# Data on crystals that contain mercury: density and volume per atom

The table lists the density and volume per atom of 12 crystals that contain mercury, calculated with SevenNet-0 in SevenNet 0.13.0. The mean atomic mass is taken from the formula rather than from the calculations.

\begin{tabular}{lrrr}
\hline
crystal & mean atomic mass (u) & density (g/cm³) & volume per atom (Å³) \\
\hline
Mg6HgSn (P4/mmm) & 58.14 & 4.373 & 22.1 \\
Mg3Hg2SeS4 (R3m) & 68.13 & 4.473 & 25.3 \\
Hg2SnF6 (P-31m) & 70.43 & 6.637 & 17.6 \\
Li2CuHgSb2 (P3m1) & 86.92 & 6.800 & 21.2 \\
MgHgSe2 (R3m) & 95.71 & 5.507 & 28.9 \\
CdHg3S4 (P3m1) & 105.30 & 6.494 & 26.9 \\
Cu2HgI4 (I-42m) & 119.33 & 5.735 & 34.5 \\
Ca2Hg3Ge (R-3m) & 125.76 & 8.233 & 25.4 \\
Ag2HgSnTe4 (Amm2) & 130.68 & 6.148 & 35.3 \\
ZnCd2Hg2Te5 (R3m) & 132.94 & 6.277 & 35.2 \\
Hg5TeSe4 (I-4m2) & 144.64 & 7.494 & 32.0 \\
HgTe (P6\_3/mmc) & 164.09 & 7.788 & 35.0 \\
\hline
\end{tabular}

Where the mean atomic mass is higher, the volume per atom is mostly larger too. Compare Hg2SnF6 and Mg6HgSn: the mean atomic mass is 70.43 u for Hg2SnF6 and 58.14 u for Mg6HgSn, while the volume per atom is 17.6 Å³ and 22.1 Å³. So the crystal with the higher mean atomic mass here has the smaller volume per atom.